Here are calculated values for 9 crystals that contain oxygen, covering mean nearest-neighbour distance and minimum direct gap, obtained with r2SCAN+SOC using the unnamed code.

```
crystal           structure  mean nearest-neighbour distance (Å)  minimum direct gap (eV)
LuScAs2O8             I-4m2                                 1.77                    4.574
AlBiO3     cubic perovskite                                 2.04                    1.904
ZrO2               P4_2/nmc                                 2.07                    4.705
LiBiO2                 R-3m                                 2.37                    1.457
Hf3TiO8               P-4m2                                 2.02                    2.725
SiO2               P4_12_12                                 1.61                    6.341
AgTcO4               I4_1/a                                 1.85                    1.814
Cd2SnO4                Pbam                                 2.13                    1.148
HfO2                   I4/m                                 1.98                    4.911
```

There is a general tendency for the mean nearest-neighbour distance to be smaller where the minimum direct gap is larger, with some exceptions. One pair that goes against the trend is ZrO2 and AgTcO4. The minimum direct gap is 4.705 eV for ZrO2 and 1.814 eV for AgTcO4, while the mean nearest-neighbour distance is 2.07 Å and 1.85 Å, so the mean nearest-neighbour distance of ZrO2 is larger despite its larger minimum direct gap. The mean nearest-neighbour distance is largest for LiBiO2, at 2.37 Å, and smallest for SiO2, at 1.61 Å.